Crystals of space group P6_3/mmc: minimum direct gap and volume per atom

Calculated with vdW-DF-C09 in SIESTA, the minimum direct gap and volume per atom of 11 crystals of space group P6_3/mmc are summarized in the following table.

```
crystal	minimum direct gap (eV)	volume per atom (Å³)
GaSe	0.77	24.43
Li3Bi	0.82	21.25
MoTe2	1.02	25.34
WTe2	1.02	25.13
Si	1.17	20.61
MoSe2	1.44	20.15
AlCuS2	1.65	18.52
MoS2	1.72	17.31
LiAlO2	3.74	10.00
YAlO3	3.90	11.84
C	5.31	5.76
```

MoTe2 shows the largest volume per atom in the set, 25.34 Å³, and C the smallest, 5.76 Å³. There is a clear tendency for the volume per atom to be smaller in crystals whose minimum direct gap is larger.

Exceptions do occur. MoTe2 has a larger minimum direct gap than GaSe (1.02 eV against 0.77 eV), yet its volume per atom is larger (25.34 Å³ against 24.43 Å³). For MoS2 17.31 Å³, MoSe2 20.15 Å³, MoTe2 25.34 Å³, each step down the group raises the volume per atom.